The effective electron mass and minimum direct gap of crystals that contain oxygen

Using VASP with LAK, the effective electron mass and minimum direct gap were calculated for 12 crystals that contain oxygen, and the results are gathered in the table. The structures used here come from a prior relaxation with HSE06.

| crystal | electron mass (mₑ) | minimum direct gap (eV) |
|---|---|---|
| Cd4SiSnO8 (P2/m) | 0.214 | 1.6 |
| Cd4SiGeO8 (P2/m) | 0.219 | 1.7 |
| WO3 (P6/mmm) | 0.306 | 2.0 |
| HfCd4SiO8 (P2/m) | 0.259 | 2.1 |
| AlCdNO (Pmc2_1) | 0.256 | 2.2 |
| AlHgNO (Pmma) | 0.582 | 2.4 |
| ZnAlNO (Pmc2_1) | 0.289 | 3.2 |
| Nb2O5 (C2/m) | 0.685 | 3.5 |
| Ta2O5 (C2/m) | 0.772 | 4.1 |
| MgAlNO (Pmc2_1) | 0.327 | 4.2 |
| LiTaO3 (R3c) | 1.052 | 4.6 |
| Si2N2O (Cmc2_1) | 0.481 | 5.6 |

There is a general trend for the minimum direct gap to be larger where the effective electron mass is larger. Still, there are departures from the trend, such as Ta2O5 and Si2N2O. Here Ta2O5 has the larger effective electron mass, at 0.772 mₑ against 0.481 mₑ, while its minimum direct gap is smaller, at 4.1 eV against 5.6 eV. Of all entries, Si2N2O shows the largest minimum direct gap, 5.6 eV, and Cd4SiSnO8 the smallest, 1.6 eV.